### Calculated mean nearest-neighbour distance and surface energy of films that contain tantalum

For 11 films that contain tantalum, we calculated the mean nearest-neighbour distance and surface energy with MACE-MPA-0 as implemented in MACE.

```
crystal        crystal structure    film  mean nearest-neighbour distance (Å)  surface energy (J/m²)
Ta2O5(010)                  Cmmm  19.5 Å                                1.947                  0.691
TaNbAs4(010)                  Cm   5.1 Å                                2.534                  1.528
TaNbCS(010)                 Imm2   7.9 Å                                2.264                  1.575
TaVN2(100)                  Imm2   8.5 Å                                2.048                  2.019
TaNbN2(10-10)              P-3m1   5.0 Å                                2.108                  2.099
TaNbAsP(010)                Imm2  10.2 Å                                2.528                  2.127
Ta5CoMo4(110)             P4/mmm   4.5 Å                                2.619                  2.446
TaNbC2(11-20)               R-3m   7.9 Å                                2.165                  2.628
TaN(11-20)               WC type   7.4 Å                                2.132                  2.678
TaMo2(110)                  Fmmm   3.9 Å                                2.487                  2.861
HfTaC2(11-20)               R-3m   4.8 Å                                2.185                  3.107
```

The mean nearest-neighbour distance is largest for Ta5CoMo4(110) and smallest for Ta2O5(010). For these crystals, knowing the surface energy says little about the mean nearest-neighbour distance.